Density and lattice parameter a for a set of crystals of space group Pm-3n that contain silicon

This table holds calculated values for 10 crystals of space group Pm-3n that contain silicon. It gives their density and lattice parameter a. PBE in VASP was used. The mean atomic mass comes from the formula, not from the calculations.

| crystal | mean atomic mass (u) | density (g/cm³) | a (Å) |
|---|---|---|---|
| SiC | 20 | 2.60 | 5.36 |
| Si3B | 24 | 3.13 | 4.66 |
| Si | 28 | 3.15 | 4.91 |
| Si3Ge | 39 | 4.01 | 5.06 |
| Si3Sn | 51 | 4.48 | 5.32 |
| MoSi3 | 45 | 5.35 | 4.82 |
| SiSe3 | 66 | 5.47 | 5.44 |
| SiAs3 | 63 | 5.59 | 5.32 |
| TaSi3 | 66 | 7.32 | 4.94 |
| Mo3Si | 79 | 8.87 | 4.91 |

The lattice parameter a ranges from 4.66 Å for Si3B to 5.44 Å for SiSe3. The lattice parameter a and the mean atomic mass show no clear relation in this table. Si and TaSi3 are close in lattice parameter a (4.91 Å and 4.94 Å). They are far apart in mean atomic mass (28 u and 66 u). Measured volumes are usually a little smaller than those from PBE. So PBE densities are slightly too low.